I calculated the shear modulus and volume per atom of 8 crystals of three elements with LDA in the unnamed code, and the table below lists the results.

| crystal | structure | shear modulus (GPa) | volume per atom (Å³) |
|---|---|---|---|
| B2PN | Cm | 207 | 8.4 |
| Nb2VB3 | I4/mmm | 158 | 11.1 |
| BaFeO3 | cubic perovskite | 111 | 11.4 |
| SiSn3C4 | P-43m | 106 | 14.0 |
| Mn3Ge2Sn | P6/mmm | 93 | 14.9 |
| ZrNb3O8 | Cmmm | 74 | 11.7 |
| TiTaAl2 | C2/m | 73 | 15.6 |
| Ti2AlMo | Heusler | 46 | 15.1 |

Crystals with a larger volume per atom mostly have a lower shear modulus, though not in every case. One exception is SiSn3C4: its volume per atom is larger than that of ZrNb3O8 (14.0 Å³ against 11.7 Å³), yet its shear modulus is higher (106 GPa against 74 GPa).

With LDA, volumes tend to come out a little below measured values, which pushes densities a little up.